**Computed density, volume per atom and formation energy of crystals that contain calcium**

We calculated density, volume per atom and formation energy for 18 crystals that contain calcium. The method was r2SCAN. The program was the unnamed code. The results are listed below.

| crystal | structure | density (g/cm³) | volume per atom (Å³) | formation energy (eV/atom) |
|---|---|---|---|---|
| CaPt6B2 | P6/mmm | 13.93 | 16.3 | -0.6466 |
| Ca2Ir2O5 | Pbam | 8.63 | 11.6 | -1.7480 |
| Ba2CaPb3O9 | P-3m1 | 7.74 | 15.5 | -1.8123 |
| CaCu2Sn2 | Cmcm | 6.29 | 21.4 | -0.3022 |
| CaNi2Ge2 | I4/mmm | 6.15 | 16.4 | -0.5593 |
| Sr2CaRu3O9 | P4/mmm | 6.08 | 12.1 | -1.9975 |
| Sr2CaMgCu4Sb4 | C2/m | 5.72 | 23.7 | -0.6566 |
| CaCuAs | P6_3/mmc | 4.98 | 19.8 | -0.9512 |
| Ca2ZrSnO6 | I4/m | 4.98 | 12.9 | -2.9926 |
| SrCaZrTiO6 | P-42_1m | 4.82 | 12.5 | -3.4851 |
| CaZn3O4 | R3m | 4.77 | 13.1 | -1.8953 |
| CaMg2ZnCd2O6 | Cm | 4.67 | 14.1 | -2.0902 |
| Ca2In2O5 | Pmm2 | 4.63 | 15.5 | -2.3022 |
| CaTi2SnO6 | P4mm | 4.57 | 12.7 | -2.9116 |
| CaMoO4 | I4_1/a | 4.27 | 13.0 | -2.7558 |
| CaCuP | P6_3/mmc | 4.07 | 18.3 | -0.9979 |
| Ca3SnO | Pm-3m | 3.79 | 22.4 | -1.8073 |
| CaSi2 | R-3m | 2.38 | 22.4 | -0.4304 |

The formation energy ranges from -3.4851 eV/atom for SrCaZrTiO6 to -0.3022 eV/atom for CaCu2Sn2. Where the volume per atom is larger, the formation energy is usually higher too.

Ca2In2O5 and Ca2Ir2O5 run against this tendency. The volume per atom of Ca2In2O5 is larger, at 15.5 Å³ against 11.6 Å³. Yet its formation energy is lower, at -2.3022 eV/atom against -1.7480 eV/atom. The 11 crystals that contain oxygen have a mean formation energy of -2.3453 eV/atom. The others have a mean of -0.6492 eV/atom.